## Worked example: bulk modulus, formation energy and Young's modulus of crystals that contain gallium

For this exercise we take 16 crystals that contain gallium and tabulate their bulk modulus, formation energy and Young's modulus, values that were calculated with PET-OMat-S using UPET.

\begin{tabular}{lrrr}
\hline
crystal & bulk modulus (GPa) & formation energy (eV/atom) & Young's modulus (GPa) \\
\hline
Sc4GaN5 (C2/m) & 192.0 & -1.558 & 305.23 \\
Al5GaN6 (P31m) & 188.6 & -1.308 & 300.52 \\
GaAlN2 (Pmn2\_1) & 180.1 & -0.988 & 290.31 \\
GaInN2 (P4/mmm) & 172.1 & 0.211 & 265.12 \\
Zr3Ta3Ga4 (Amm2) & 135.9 & -0.354 & 220.09 \\
Cr4GaIn (P4/nmm) & 116.8 & 0.129 & 190.09 \\
GaIn2N3 (Cmc2\_1) & 130.5 & -0.117 & 167.68 \\
GaP (R-3m) & 66.9 & -0.289 & 113.75 \\
GaRu2Bi (P2\_1) & 137.0 & 0.212 & 110.66 \\
Al3Ga4InAs8 (Pm) & 60.6 & -0.365 & 91.01 \\
Ga3SbAsP (Pmm2) & 56.8 & -0.251 & 88.57 \\
GaIn2AsP2 (Cm) & 57.5 & -0.246 & 81.19 \\
Ga4In4Sb3As3P2 (C2) & 49.9 & -0.186 & 70.92 \\
GaIn3Sb4 (Pm) & 36.6 & -0.108 & 49.56 \\
Al3GaPd2 (Fmm2) & 96.8 & -0.495 & 45.45 \\
LiGaTeS (Aem2) & 29.3 & -0.770 & 42.95 \\
\hline
\end{tabular}

Sorting the crystals by bulk modulus leaves the formation energy scattered, so within this table the two are not clearly related.